# Crystals that contain calcium: minimum optical phonon frequency and volume per atom

MACE calculations at the MACE-MPA-0 level were carried out for 9 crystals that contain calcium, and the resulting minimum optical phonon frequency and volume per atom are tabulated below.

| crystal | structure | min. optical phonon at Γ (cm⁻¹) | volume per atom (Å³) |
|---|---|---|---|
| CaZrAl2O6 | P4/mmm | -204.64 | 10.0 |
| Ca3ZnO4 | Pm-3m | -136.03 | 13.2 |
| CaZrIn2O6 | R32 | -279.71 | 13.5 |
| SrCaIrO4 | I4mm | -25.83 | 13.7 |
| Ca3HfMoO7 | I4mm | -120.22 | 13.8 |
| BaCaRuO4 | I4mm | -74.38 | 14.4 |
| Ca3ZnO4 | Imm2 | -87.22 | 15.7 |
| CaSiGe | R3m | 145.61 | 22.7 |
| CaEu | WC type | 59.25 | 42.8 |

The minimum optical phonon frequency is mostly higher where the volume per atom is larger. This tendency is not followed by Ca3ZnO4 (Imm2) and SrCaIrO4. Although Ca3ZnO4 (Imm2) has the larger volume per atom (15.7 Å³ against 13.7 Å³), its minimum optical phonon frequency is lower (-87.22 cm⁻¹ against -25.83 cm⁻¹). Although CaZrIn2O6 and SrCaIrO4 have almost equal volumes per atom, 13.5 Å³ and 13.7 Å³, their minimum optical phonon frequencies are clearly different, at -279.71 cm⁻¹ and -25.83 cm⁻¹.

Negative numbers in the phonon frequency table are to be understood as imaginary frequencies, which mark the structure as unstable in this form.